This table collects calculated values for 8 films that contain fluorine. The properties shown are band gap and ionisation energy, and every value comes from HSE06 calculations in the unnamed code.

| crystal | crystal structure | film | band gap (eV) | ionisation energy (eV) |
|---|---|---|---|---|
| BaMgF4(010) | Cmc2_1 | 21.9 Å | 8.567 | 9.4 |
| SrGeF6(110) | Fm-3m | 14.9 Å | 6.987 | 9.5 |
| CaF2(311) | fluorite | 6.5 Å | 8.093 | 9.6 |
| La2SeNF(010) | C2/m | 8.1 Å | 2.631 | 4.5 |
| Sr2NF(001) | Fd-3m | 10.6 Å | 1.644 | 2.9 |
| BaAgSeF(100) | P4/nmm | 6.5 Å | 1.809 | 4.0 |
| Ca2SF2(11-20) | P-3m1 | 9.7 Å | 3.929 | 5.2 |
| BaNiF6(11-20) | R-3m | 3.7 Å | 4.245 | 10.2 |

- There is a tendency in the table: where the band gap is larger, the ionisation energy is usually higher as well. It is a tendency, not a strict law, so some crystals may not follow it.
- One exception is given by BaMgF4(010) and BaNiF6(11-20), with values of band gap of 8.567 eV and 4.245 eV and values of ionisation energy of 9.4 eV and 10.2 eV. Here the crystal with the larger band gap, BaMgF4(010), has the lower ionisation energy.
- Among these crystals, the ionisation energy is highest for BaNiF6(11-20), where it reaches 10.2 eV. It is lowest for Sr2NF(001), at 2.9 eV.